For 16 crystals that contain potassium, I calculated minimum direct gaps with PBE0@PBE in GPAW 26.7.0, and the table collects them. Structures came from an earlier relaxation with r2SCAN. The column for mean atomic mass doesn't depend on the calculations at all, only on the formula.

| crystal | minimum direct gap (eV) | mean atomic mass (u) |
|---|---|---|
| KHF2 (I4/mcm) | 10.25 | 19.53 |
| KCdF3 (cubic perovskite) | 7.85 | 41.70 |
| K2TeOF4 (Cmcm) | 7.40 | 37.22 |
| K3TaO8 (I-42m) | 6.48 | 35.52 |
| KAlGeO4 (P31c) | 6.47 | 28.96 |
| K2CaSiO4 (I-42m) | 6.27 | 26.29 |
| K2HBrO (P2_1/m) | 6.06 | 35.02 |
| K3NbO8 (I-42m) | 6.04 | 28.18 |
| KHf2AsO6 (Amm2) | 5.99 | 56.70 |
| KLaHf2O6 (Fm-3m) | 5.66 | 63.10 |
| KInAg2F6 (Fm-3m) | 5.63 | 48.36 |
| KSbO3 (R-3) | 5.60 | 41.77 |
| K2GePbO4 (C2) | 5.01 | 52.75 |
| K3TaNb2O9 (Amm2) | 4.94 | 41.87 |
| K2NbSbO6 (Amm2) | 4.03 | 38.89 |
| Cs2KInI6 (Fm-3m) | 2.91 | 118.11 |

For Cs2KInI6 the minimum direct gap is 2.91 eV, the smallest in the set, whereas KHF2 reaches 10.25 eV, the largest. Crystals with a larger minimum direct gap mostly have a lower mean atomic mass, though not in every case. Not every crystal follows the trend. For KCdF3 the minimum direct gap is 7.85 eV, larger than the 6.04 eV of K3NbO8, and still its mean atomic mass (41.70 u) is higher than that of K3NbO8 (28.18 u). The same thing happens with KHf2AsO6 and K2NbSbO6. Although KHf2AsO6 has a larger minimum direct gap (5.99 eV vs. 4.03 eV), its mean atomic mass is higher, with 56.70 u for KHf2AsO6 against 38.89 u for K2NbSbO6. Mean minimum direct gap: 7.78 eV for the 4 crystals that contain fluorine, 5.46 eV for all the others.